## Films that contain silver: work function and mean nearest-neighbour distance

Here are 14 films that contain silver, each with its work function and mean nearest-neighbour distance as calculated by PBE. The calculations were run in VASP.

| crystal | crystal structure | film | work function (eV) | mean nearest-neighbour distance (Å) |
|---|---|---|---|---|
| Na3Ag2Hg4(10-10) | – | 14 Å, Ag at the surface | 3.91 | 3.009 |
| Ti2Ag(001) | I4/mmm | 6.0 Å | 3.98 | 2.883 |
| ScAg(110) | CsCl type | 9.7 Å | 3.60 | 2.887 |
| CaAg2P2(100) | I4/mmm | 4.2 Å | 3.26 | 2.518 |
| Na2Ag2Au(100) | – | 7 Å, Ag at the surface | 3.70 | 2.842 |
| AgW2(11-20) | CdI2 type | 9.3 Å | 4.88 | 2.660 |
| MgAg2(110) | C2/m | 5.9 Å | 3.90 | 2.801 |
| Ag2Se(001) | P2_12_12_1 | 15.4 Å | 5.02 | 2.653 |
| Fe2Ag3(001) | – | 10 Å, Fe at the surface | 4.11 | 2.775 |
| In3Ag3Au2(111) | – | 10 Å, In at the surface | 3.92 | 2.928 |
| InAg3(100) | C2/m | 5.0 Å | 4.36 | 2.928 |
| Ag3Au(0001) | P6_3/mmc | 4.8 Å | 4.60 | 2.928 |
| Al2NiAg(11-20) | R3m | 7.1 Å | 4.13 | 2.528 |
| LiGaAg2(110) | Heusler | 4.5 Å | 3.76 | 2.740 |

Among these crystals, no consistent link between the work function and the mean nearest-neighbour distance stands out. The mean nearest-neighbour distance ranges from 2.518 Å for CaAg2P2(100) up to 3.009 Å for Na3Ag2Hg4(10-10).